**Minimum optical phonon frequency, formation energy and volume per atom of crystals that contain tantalum**

Listed here are 6 crystals that contain tantalum together with their minimum optical phonon frequency, formation energy and volume per atom. The values were computed with HSE06 in the unnamed plane-wave code. The mean atomic mass in the table is not a result of the calculations. It follows directly from the chemical formula.

```
crystal    structure  min. optical phonon at Γ (cm⁻¹)  formation energy (eV/atom)  volume per atom (Å³)  mean atomic mass (u)
TaNb2W5       I4/mmm                            147.8                       −0.07                 16.42                 160.7
Ta4NbMo         C2/m                            110.6                       −0.08                 17.61                 152.1
TiTaN         P4/nmm                            113.3                       −0.85                 12.56                  80.9
Ba2LaTaO6       C2/m                             59.2                       −3.19                 16.09                  69.1
Ba2ScTaO6      Fm-3m                            107.0                       −3.32                 13.89                  59.7
Ba2TaAlO6      Fm-3m                            138.2                       −3.11                 12.59                  57.9
```

As a tendency, the crystals whose formation energy is higher also show a higher minimum optical phonon frequency. Against the tendency, Ta4NbMo shows a higher formation energy than Ba2TaAlO6 (−0.08 eV/atom against −3.11 eV/atom) together with a lower minimum optical phonon frequency (110.6 cm⁻¹ against 138.2 cm⁻¹). Of all entries, TaNb2W5 has the highest minimum optical phonon frequency (147.8 cm⁻¹) and Ba2LaTaO6 the lowest (59.2 cm⁻¹).